The following values of defect formation energy, density of states near the Fermi level and outward shift of the neighbours were obtained by calculation for 8 point defects in crystals that contain tungsten. All calculations used rev-vdW-DF2 as implemented in VASP.

| crystal | crystal structure | defect | defect formation energy (eV) | DOS within 0.4 eV of the Fermi level (states/eV per atom) | mean outward shift of neighbours (Å) |
|---|---|---|---|---|---|
| TiWSe2S2 | P-6m2 | Ti vacancy, cell of 23 atoms | 4.39 | 0.189 | 0.0 |
| NbWS4 | Pmma | W vacancy, cell of 23 atoms | 4.71 | 0.383 | 0.1 |
| WSnSe2S2 | P3m1 | Se vacancy (next to 3 W), cell of 23 atoms | 3.72 | 0.387 | 0.0 |
| TaWS4 | P-6m2 | S vacancy (next to 3 W), cell of 23 atoms | 3.73 | 0.424 | 0.0 |
| TaW3Se8 | Pmm2 | Ta-on-W antisite (site 3 of 3), cell of 24 atoms | -0.71 | 0.470 | 0.0 |
| NbWTe4 | P-6m2 | W-on-Te antisite (next to 3 W), cell of 24 atoms | 4.07 | 0.603 | -0.3 |
| NbWTe2Se2 | P-6m2 | W vacancy, cell of 23 atoms | 2.14 | 0.639 | -0.1 |
| TaWTe4 | P-6m2 | W vacancy, cell of 23 atoms | 2.24 | 0.692 | -0.1 |

In general, the defect formation energy is lower where the density of states near the Fermi level is higher. An exception is found in the W-on-Te antisite in NbWTe4 and the Se vacancy in WSnSe2S2: the density of states near the Fermi level of the W-on-Te antisite in NbWTe4 is higher (0.603 states/eV per atom against 0.387 states/eV per atom), but its defect formation energy of 4.07 eV is higher than the 3.72 eV of the Se vacancy in WSnSe2S2.